### Poisson's ratio, elastic constant C33, elastic constant C13 and volume per atom for a set of crystals that contain zirconium

Below are Poisson's ratio, elastic constant C33, elastic constant C13 and volume per atom of 15 crystals that contain zirconium. They come from MACE-MPA-0 calculations run in MACE 0.3.16.

| crystal | structure | Poisson's ratio | C33 (GPa) | C13 (GPa) | volume per atom (Å³) |
|---|---|---|---|---|---|
| Zr2GaBiTe2 | P-4m2 | 0.25 | 144.6 | 50.2 | 23.952 |
| ScZrAg6 | P-6m2 | 0.34 | 167.5 | 57.2 | 18.820 |
| MgZrB2O6 | R-3 | 0.27 | 173.2 | 70.5 | 10.302 |
| MgZr2ZnO6 | R3 | 0.29 | 200.2 | 82.7 | 12.084 |
| ZrSiC2 | P3m1 | 0.41 | 240.9 | 109.0 | 13.430 |
| Zr5P3C2 | R-3m | 0.23 | 260.0 | 111.3 | 15.968 |
| Zr3Si3N8 | R3 | 0.28 | 260.7 | 76.1 | 11.919 |
| Ba2ZrTaO6 | P4/mmm | 0.28 | 278.9 | 87.0 | 14.772 |
| Sr3Zr2RuO9 | P4/mmm | 0.28 | 306.6 | 83.6 | 14.144 |
| ZrNiRuSi2 | I-4m2 | 0.31 | 323.6 | 164.1 | 14.727 |
| ZrTaGe2 | P4/mmm | 0.30 | 328.8 | 33.5 | 18.904 |
| ZrHfVN3 | I4mm | 0.31 | 412.9 | 164.7 | 11.149 |
| ZrNb2WN4 | P3m1 | 0.30 | 456.7 | 220.1 | 11.051 |
| ZrTaN2 | P-3m1 | 0.32 | 491.3 | 208.8 | 11.624 |
| ZrHfN2 | P-6m2 | 0.25 | 507.3 | 131.9 | 11.957 |

The elastic constant C13 and the Poisson's ratio show no clear relation in this table.